**Computed mean nearest-neighbour distance, work function and density of states near the Fermi level of films with (111) faces**

The table lists the mean nearest-neighbour distance, work function and density of states near the Fermi level of 7 films with (111) faces, calculated with PBE in VASP 6.6.1.

```
crystal	crystal structure	film	mean nearest-neighbour distance (Å)	work function (eV)	DOS within 0.2 eV of the Fermi level (states/eV per atom)
Sn(111)	–	8 Å, Sn at the surface	3.2908	3.90	0.74
AuBi2(111)	fluorite	12.3 Å	3.0521	4.00	0.60
Zr9AlCd2(111)	–	8 Å, Cd at the surface	3.0168	4.03	1.46
AuBiSb(111)	–	8 Å, Sb at the surface	3.0108	4.46	0.53
Ag(111)	fcc	14.4 Å	2.9165	4.43	0.29
Ru(111)	–	11 Å, Ru at the surface	2.6153	4.93	1.27
W(111)	bcc	3.6 Å	2.4816	4.25	1.68
```

The mean nearest-neighbour distance is largest for Sn(111), with 3.2908 Å, and smallest for W(111), with 2.4816 Å. Crystals with a larger mean nearest-neighbour distance generally have a smaller work function. Take AuBiSb(111) and W(111). The mean nearest-neighbour distance of AuBiSb(111) is larger, 3.0108 Å against 2.4816 Å, but its work function, 4.46 eV, is larger than that of W(111), 4.25 eV.